## Calculated mean nearest-neighbour distance and minimum optical phonon frequency for crystals with the fluorite structure

Below you'll find 10 crystals with the fluorite structure with their mean nearest-neighbour distance and minimum optical phonon frequency. These are calculated values. The method was MACE-MPA-0, run in MACE 0.3.16.

```
crystal  mean nearest-neighbour distance (Å)  min. optical phonon at Γ (cm⁻¹)
TiH2                                   1.905                          1048.84
NbH2                                   1.971                          1095.14
VO2                                    2.075                           184.45
HfO2                                   2.197                           232.74
SmH2                                   2.331                           868.17
CoGe2                                  2.449                           182.00
CoMo2                                  2.470                           141.67
TiSi2                                  2.528                           217.73
ZrS2                                   2.712                           167.70
HgSn2                                  3.074                            56.84
```

Minimum optical phonon frequency and mean nearest-neighbour distance mostly move in opposite directions. Where the minimum optical phonon frequency is higher, the mean nearest-neighbour distance is usually smaller. Against this, SmH2 has a higher minimum optical phonon frequency than VO2 (868.17 cm⁻¹ against 184.45 cm⁻¹). Its mean nearest-neighbour distance, 2.331 Å, is larger than that of VO2, 2.075 Å. TiSi2 and CoGe2 also go against the tendency. With 217.73 cm⁻¹ against 182.00 cm⁻¹, TiSi2 has the higher minimum optical phonon frequency. Its mean nearest-neighbour distance of 2.528 Å is still larger than the 2.449 Å of CoGe2.